This table covers 14 crystals of space group R3. Their elastic constant C33, maximum zone-centre phonon frequency without LO shift and Poisson's ratio come from PBEsol calculations run in VASP 6.6.1.

| crystal | C33 (GPa) | max. phonon at Γ, no LO shift (cm⁻¹) | Poisson's ratio |
|---|---|---|---|
| TiPbBi2O6 | 70.09 | 603.80 | 0.404 |
| CsCdAs3O6 | 75.81 | 811.37 | 0.303 |
| ScAlGa2Se6 | 114.92 | 276.91 | 0.373 |
| Li2TiWO6 | 132.38 | 823.55 | 0.293 |
| AlFeBi2O6 | 173.75 | 671.78 | 0.309 |
| MgHf2ZnO6 | 228.42 | 663.39 | 0.330 |
| AlIn3O6 | 239.47 | 627.71 | 0.311 |
| Sc2GaInO6 | 252.55 | 633.35 | 0.318 |
| Li2TaSbO6 | 289.14 | 847.22 | 0.206 |
| Al2Ga3InN6 | 341.27 | 719.73 | 0.270 |
| ScAl2GaO6 | 342.23 | 691.91 | 0.278 |
| Hf3Si3N8 | 373.11 | 897.78 | 0.295 |
| Co3IrSi3Ge | 399.73 | 409.29 | 0.316 |
| Co3IrSi4 | 426.55 | 436.20 | 0.312 |

The maximum zone-centre phonon frequency without LO shift ranges from 276.91 cm⁻¹ for ScAlGa2Se6 to 897.78 cm⁻¹ for Hf3Si3N8. As the maximum zone-centre phonon frequency without LO shift increases, the Poisson's ratio mostly decreases. The tendency fails for MgHf2ZnO6 and Co3IrSi4. Although MgHf2ZnO6 has the higher maximum zone-centre phonon frequency without LO shift, 663.39 cm⁻¹ against 436.20 cm⁻¹, its Poisson's ratio of 0.330 is higher than the 0.312 of Co3IrSi4.